Using SevenNet at the SevenNet-l3i5+D3(BJ) level, we obtain the density and volume per atom of 14 crystals of space group P2_1/m, listed in the table. The formula fixes the mean atomic mass, so this column is not a calculated result.

| crystal | mean atomic mass (u) | density (g/cm³) | volume per atom (Å³) |
|---|---|---|---|
| ZrHfO4 | 56 | 8.197 | 11.3 |
| HfSeS | 97 | 6.937 | 23.1 |
| Mo2Se3S | 77 | 6.569 | 19.4 |
| MgZnCdO3 | 42 | 6.383 | 10.8 |
| ZnSnO2 | 54 | 6.116 | 14.7 |
| Ag2CO3 | 46 | 6.059 | 12.6 |
| HfS3 | 69 | 5.753 | 19.8 |
| Mg2CdO3 | 35 | 5.420 | 10.7 |
| YAl2N3 | 31 | 4.844 | 10.6 |
| Ge2SiN4 | 33 | 4.627 | 11.8 |
| MgSnO2 | 44 | 4.520 | 16.1 |
| RbY2AgF8 | 44 | 4.491 | 16.1 |
| Mg2Ga2O5 | 30 | 4.115 | 12.0 |
| TiS3 | 36 | 3.390 | 17.6 |

Sorting by mean atomic mass, we find that the volume per atom mostly rises along with it. A case that does not fit is the comparison of ZrHfO4 (mean atomic mass 56 u, volume per atom 11.3 Å³) with TiS3 (mean atomic mass 36 u, volume per atom 17.6 Å³), where the higher mean atomic mass is accompanied by a smaller volume per atom. A further exception appears for MgZnCdO3 and Mg2Ga2O5. Although MgZnCdO3 has the higher mean atomic mass, with 42 u against 30 u for Mg2Ga2O5, the calculation gives MgZnCdO3 a volume per atom of 10.8 Å³, which is smaller than the 12.0 Å³ of Mg2Ga2O5. For the 4 crystals that contain sulfur, the mean volume per atom is 20.0 Å³, compared with 12.7 Å³ for the rest.